Crystals of space group P3m1 and their elastic constant C11, mean nearest-neighbour distance and Poisson's ratio

Below you'll find 8 crystals of space group P3m1 with their elastic constant C11, mean nearest-neighbour distance and Poisson's ratio. These are calculated values. The method was PET-OMat-S+D3(BJ), run in UPET.

| crystal | C11 (GPa) | mean nearest-neighbour distance (Å) | Poisson's ratio |
|---|---|---|---|
| Ga2In2TeSe3 | 64.20 | 2.610 | 0.29 |
| In4SeS3 | 70.65 | 2.567 | 0.28 |
| Mg3TeSeS | 65.35 | 2.550 | 0.37 |
| HfTiS4 | 131.56 | 2.478 | 0.26 |
| HfSiC2 | 297.52 | 1.980 | 0.40 |
| Al3SbAs2 | 117.15 | 2.488 | 0.27 |
| GaInSb2 | 70.99 | 2.708 | 0.29 |
| SrGaGeH | 135.57 | 2.118 | 0.18 |

Mean nearest-neighbour distance and elastic constant C11 mostly move in opposite directions. Where the mean nearest-neighbour distance is larger, the elastic constant C11 is usually lower. Compare GaInSb2 with Mg3TeSeS. GaInSb2 has the larger mean nearest-neighbour distance of the two, 2.708 Å against 2.550 Å. Its elastic constant C11 is still higher, 70.99 GPa against 65.35 GPa. The elastic constant C11 of HfSiC2 is the highest here, 297.52 GPa. The elastic constant C11 of Ga2In2TeSe3 is the lowest, 64.20 GPa.